## Density, minimum optical phonon frequency and maximum zone-centre phonon frequency without LO shift for crystals of space group Cmmm

Each row holds one of 10 crystals of space group Cmmm. The columns give the density, minimum optical phonon frequency and maximum zone-centre phonon frequency without LO shift, calculated with PET-OMat-S in UPET.

| crystal | density (g/cm³) | min. optical phonon at Γ (cm⁻¹) | max. phonon at Γ, no LO shift (cm⁻¹) |
|---|---|---|---|
| MnFe2Co3 | 8.2 | 128.9 | 300 |
| MnFe3 | 8.2 | 103.6 | 307 |
| Co2NiPt3 | 15.7 | 91.0 | 224 |
| Fe2Ni9Pt | 10.1 | 88.8 | 271 |
| Nb3MoO8 | 5.6 | 88.3 | 644 |
| NbTeO | 6.8 | 77.7 | 480 |
| Mn2Fe2N | 7.6 | 75.3 | 643 |
| HfMoS4 | 5.3 | 50.0 | 413 |
| PtRuS4 | 6.4 | -143.0 | 415 |
| TaAlSe2O2 | 6.9 | -165.2 | 569 |

- Co2NiPt3 has the highest density, with 15.7 g/cm³. HfMoS4 has the lowest, with 5.3 g/cm³.
- The density and the maximum zone-centre phonon frequency without LO shift tend to move in opposite directions. Where the density is higher, the maximum zone-centre phonon frequency without LO shift is mostly lower.
- Against the trend, the maximum zone-centre phonon frequency without LO shift of Mn2Fe2N is higher than that of HfMoS4, at 643 cm⁻¹ against 413 cm⁻¹. This holds although the density of Mn2Fe2N is higher, at 7.6 g/cm³ against 5.3 g/cm³.
- The mean density is 10.7 g/cm³ for the 3 crystals that contain platinum. It is 6.9 g/cm³ for the remaining crystals.

Imaginary phonon frequencies are listed here as negative values. Where one occurs, the structure is not stable in this form.